# Results: density of states near the Fermi level, outward shift of the neighbours and defect formation energy for oxygen vacancies

The table below lists the density of states near the Fermi level, outward shift of the neighbours and defect formation energy of 9 oxygen vacancies, which I calculated with PBEsol in VASP 6.6.1.

| crystal | crystal structure | defect | DOS within 0.4 eV of the Fermi level (states/eV per atom) | mean outward shift of neighbours (Å) | defect formation energy (eV) |
|---|---|---|---|---|---|
| Ag5Pb2O6 | P-31m | O vacancy, cell of 25 atoms | 0.2 | -0.2 | 1.987 |
| AlInCuO4 | R3m | O vacancy (next to 1 Cu and 3 In), cell of 27 atoms | 0.3 | -0.2 | 3.440 |
| IrRu2WO8 | Cmmm | O vacancy (next to 1 Ir and 2 Ru), cell of 23 atoms | 0.6 | -0.3 | 3.588 |
| Ir3RuO8 | Immm | O vacancy (site 1 of 3), cell of 23 atoms | 0.5 | -0.1 | 3.688 |
| GaAgO2 | R-3m | O vacancy, cell of 27 atoms | 0.0 | -0.1 | 3.826 |
| Ba2NbFeO6 | P4/mmm | O vacancy (next to 1 Fe and 1 Nb), cell of 29 atoms | 0.2 | 0.0 | 3.989 |
| ReWO6 | Cmmm | O vacancy (site 6 of 6), cell of 23 atoms | 0.3 | 0.1 | 4.010 |
| Ba3Ti2TaO9 | P4/mmm | O vacancy (site 2 of 4), cell of 29 atoms | 0.3 | 0.1 | 6.323 |
| Sr2TiNbO6 | P4/mmm | O vacancy (next to 2 Nb), cell of 29 atoms | 0.3 | -0.1 | 6.349 |

As a rule in this table, a higher defect formation energy goes together with a larger outward shift of the neighbours. One pair that does not fit is the O vacancy in Sr2TiNbO6 (defect formation energy 6.349 eV, outward shift of the neighbours -0.1 Å) and the O vacancy in Ba2NbFeO6 (defect formation energy 3.989 eV, outward shift of the neighbours 0.0 Å). The defect formation energy of the O vacancy in Sr2TiNbO6 is higher, and still its outward shift of the neighbours is smaller.

Defect energies are for neutral defects, with atoms exchanged with the pure elements.